# Tabulated density of states near the Fermi level and maximum shift of a host atom for carbon interstitials

The density of states near the Fermi level and maximum shift of a host atom of 14 carbon interstitials were calculated with r2SCAN by means of VASP. The values are reported in the table below.

| crystal | crystal structure | defect | DOS within 0.4 eV of the Fermi level (states/eV per atom) | max. shift of a host atom (Å) |
|---|---|---|---|---|
| RuReB4 | P-6m2 | C interstitial, cell of 25 atoms | 0.221 | 0.86 |
| NbS | NiAs type | C interstitial, cell of 37 atoms | 0.552 | 0.75 |
| Nb3Ir | Pm-3n | C interstitial, cell of 33 atoms | 0.715 | 0.38 |
| CaAl2 | cubic Laves | C interstitial, cell of 25 atoms | 0.391 | 0.35 |
| Hf4Al3 | P6/mmm | C interstitial, cell of 29 atoms | 0.476 | 0.33 |
| HfTiCN | P4/mmm | C interstitial, cell of 33 atoms | 0.280 | 0.33 |
| TaGe2 | P6_222 | C interstitial, cell of 28 atoms | 0.292 | 0.28 |
| TaC | NiAs type | C interstitial, cell of 37 atoms | 0.352 | 0.21 |
| BaRh2 | cubic Laves | C interstitial, cell of 25 atoms | 1.004 | 0.20 |
| VB2 | P6/mmm | C interstitial, cell of 25 atoms | 0.343 | 0.19 |
| LuH2 | fluorite | C interstitial, cell of 25 atoms | 0.119 | 0.16 |
| Al2Cu | P-3m1 | C interstitial, cell of 28 atoms | 0.279 | 0.11 |
| Cu | fcc | C interstitial, cell of 28 atoms | 0.304 | 0.11 |
| Al | fcc | C interstitial, cell of 37 atoms | 0.380 | 0.07 |

For these crystals, knowledge of the density of states near the Fermi level gives no clear indication of the maximum shift of a host atom. Of all entries, the maximum shift of a host atom of the C interstitial in RuReB4 is the largest, with 0.86 Å. The maximum shift of a host atom of the C interstitial in Al is the smallest, with 0.07 Å.